Mean nearest-neighbour distance and density of crystals of space group P4/mmm

Each row is one of 9 crystals of space group P4/mmm. The columns give the mean nearest-neighbour distance and density. These were calculated in UPET 0.3.1 with PET-MAD-S 1.6.

| crystal | mean nearest-neighbour distance (Å) | density (g/cm³) |
|---|---|---|
| InPt6Bi | 2.848 | 18.32 |
| TiTa | 2.839 | 10.75 |
| TaWSi4 | 2.628 | 9.58 |
| InAg | 3.054 | 9.13 |
| LiCdAg2 | 2.767 | 8.12 |
| Ba2HfTiO6 | 2.183 | 7.27 |
| AlSb | 2.861 | 5.19 |
| CaSnSe2 | 2.993 | 4.90 |
| NbSF2 | 2.116 | 3.47 |

The mean nearest-neighbour distance varies without a clear pattern as the density changes. The density ranges from 3.47 g/cm³ for NbSF2 to 18.32 g/cm³ for InPt6Bi.